### Computed minimum direct gaps for a set of crystals of three elements

Calculations with optB88-vdW in VASP 6.6.1 gave the minimum direct gaps of the 12 crystals of three elements shown below. All structures had been relaxed with PBEsol before these calculations. The mean atomic mass follows directly from each formula and is not a calculated quantity.

| crystal | structure | minimum direct gap (eV) | mean atomic mass (u) |
|---|---|---|---|
| MgPb7S8 | P2/m | 0.324 | 108.2 |
| Cd2SeS | P3m1 | 0.518 | 84.0 |
| Si2GeC | I-42d | 0.554 | 35.2 |
| HfSn3S8 | R-3m | 0.730 | 65.9 |
| TiPtGe | half-Heusler | 1.783 | 105.2 |
| HfTi3O8 | C222 | 2.258 | 37.5 |
| MgZn2O3 | Immm | 2.522 | 33.8 |
| HfTiO4 | I4_1md | 2.539 | 48.4 |
| ZrTiO4 | Pmn2_1 | 3.412 | 33.8 |
| AlBN2 | Cm | 3.586 | 16.5 |
| Lu2Si2O7 | C2/m | 4.830 | 47.1 |
| NaLi4F5 | I4/mmm | 8.107 | 14.6 |

The largest minimum direct gap in the table belongs to NaLi4F5 (8.107 eV), the smallest to MgPb7S8 (0.324 eV). Where the minimum direct gap is larger, the mean atomic mass is mostly lower. The trend does not hold for Lu2Si2O7 against MgZn2O3. Although Lu2Si2O7 has a larger minimum direct gap, 4.830 eV compared with 2.522 eV, its mean atomic mass of 47.1 u is higher than the 33.8 u of MgZn2O3. Dividing the table by whether the crystals contain sulfur gives 3 crystals with a mean minimum direct gap of 0.524 eV and a remainder with a mean of 3.288 eV.